# Calculated ionisation energy, electron affinity, mean nearest-neighbour distance and surface energy of films that contain indium

The table below lists the ionisation energy, electron affinity, mean nearest-neighbour distance and surface energy of 9 films that contain indium, all calculated with PBE in VASP.

```
crystal           crystal structure    film  ionisation energy (eV)  electron affinity (eV)  mean nearest-neighbour distance (Å)  surface energy (J/m²)
AlGaInAs3(11-20)               P3m1   4.2 Å                    5.34                    3.64                                 2.46                   0.42
InGaZnO4(11-20)                 R3m   5.0 Å                    5.87                    4.79                                 1.96                   1.06
InAlN2(010)                  Pmc2_1  17.4 Å                    5.06                    4.17                                 1.96                   1.45
GaInO3(100)                    C2/m  12.9 Å                    6.67                    5.06                                 1.93                   0.40
ScInCdO4(11-20)                 R3m   3.5 Å                    6.00                    4.12                                 2.07                   0.76
Na2InCuP2(001)                P-4m2  14.2 Å                    2.22                    2.14                                 2.74                   0.24
Sc2InN3(10-10)                P-3m1  11.2 Å                    3.74                    3.44                                 2.14                   2.61
InCuTe2(11-20)                 P3m1   6.6 Å                    4.80                    4.32                                 2.62                   0.22
In3Sb2As(100)                 I-4m2   9.2 Å                    4.60                    4.03                                 2.77                   0.36
```

Broadly speaking, where the ionisation energy is higher, the mean nearest-neighbour distance is smaller. Not every pair follows this. The mean nearest-neighbour distance of InCuTe2(11-20) (2.62 Å) is larger than that of Sc2InN3(10-10) (2.14 Å), even though InCuTe2(11-20) has a higher ionisation energy, 4.80 eV against 3.74 eV. Of the crystals in the table, GaInO3(100) has the highest ionisation energy, at 6.67 eV, and Na2InCuP2(001) has the lowest, at 2.22 eV. The 3 crystals that contain oxygen have a mean ionisation energy of 6.18 eV, while the rest have a mean of 4.29 eV.